**Electron affinity and band gap of films that contain oxygen from calculation**

The following table gives electron affinity and band gap for 9 films that contain oxygen. The values were obtained with r2SCAN+D3(BJ), as implemented in the unnamed plane-wave code. The structures used here had been relaxed with r2SCAN in a previous step.

```
crystal        crystal structure    film  electron affinity (eV)  band gap (eV)
Nb2Cu3O8(001)                P-1  11.5 Å                    6.72          0.829
CdSnO3(11-20)                R-3   8.2 Å                    5.36          1.706
Ga2O3(001)                  C2/m  11.3 Å                    5.30          1.775
SrBiClO2(100)               Cmcm  11.4 Å                    4.06          2.082
WSnO4(110)                I4_1md   9.5 Å                    4.21          2.094
NbAlO4(010)                 Pbcn  16.9 Å                    3.98          3.101
KSbO3(10-11)                 R-3   4.5 Å                    2.75          3.177
LuGaO3(11-20)                R3c   5.4 Å                    3.35          3.235
ZrTiO4(110)                 C2/m  11.0 Å                    3.64          3.687
```

The band gap and the electron affinity tend to run in opposite directions: a larger band gap usually comes with a smaller electron affinity. ZrTiO4(110) and KSbO3(10-11) run against this tendency. The band gap is 3.687 eV for ZrTiO4(110) and 3.177 eV for KSbO3(10-11), but the electron affinity of ZrTiO4(110), 3.64 eV, is larger than that of KSbO3(10-11), 2.75 eV. Of the crystals listed, ZrTiO4(110) has the largest band gap (3.687 eV) and Nb2Cu3O8(001) the smallest (0.829 eV).